# Minimum direct gap and ionisation energy of films with (110) faces

The table below lists the minimum direct gap and ionisation energy of 15 films with (110) faces, calculated with HSE06@PBE in GPAW 26.7.0. The structures used were not relaxed with the present method but had been relaxed earlier with LDA.

| crystal | crystal structure | film | minimum direct gap (eV) | ionisation energy (eV) |
|---|---|---|---|---|
| SrF2(110) | fluorite | 12.0 Å | 7.5 | 8.276 |
| GaPO4(110) | C222_1 | 4.8 Å | 6.5 | 9.668 |
| Ta2O5(110) | Cmmm | 7.3 Å | 5.4 | 7.791 |
| NbBO4(110) | I4_1/amd | 6.5 Å | 5.0 | 9.045 |
| MgO(110) | zinc blende | 6.4 Å | 4.8 | 6.916 |
| MgZnO2(110) | P4/mmm | 6.3 Å | 4.4 | 5.736 |
| CaO(110) | rock salt | 13.3 Å | 3.7 | 4.850 |
| SrO(110) | rock salt | 3.6 Å | 3.2 | 4.378 |
| Si6PN5O3(110) | – | 14 Å, P at the surface | 3.0 | 6.420 |
| AgGaS2(110) | I-42d | 5.9 Å | 2.7 | 6.775 |
| CsKO(110) | half-Heusler | 4.7 Å | 2.3 | 3.385 |
| CdTe(110) | zinc blende | 6.8 Å | 2.3 | 5.607 |
| In3AsP2(110) | – | 12 Å, As at the surface | 1.7 | 5.294 |
| PbSe(110) | rock salt | 8.7 Å | 1.6 | 4.913 |
| GaSb(110) | zinc blende | 17.1 Å | 1.3 | 4.708 |

Where a crystal has a higher ionisation energy than another, its minimum direct gap is in most cases larger as well. A counterexample is given by In3AsP2(110) and SrO(110). Although In3AsP2(110) has the higher ionisation energy (5.294 eV against 4.378 eV), a smaller minimum direct gap is obtained for it (1.7 eV against 3.2 eV). The smallest minimum direct gap is obtained for GaSb(110) (1.3 eV) and the largest minimum direct gap for SrF2(110) (7.5 eV).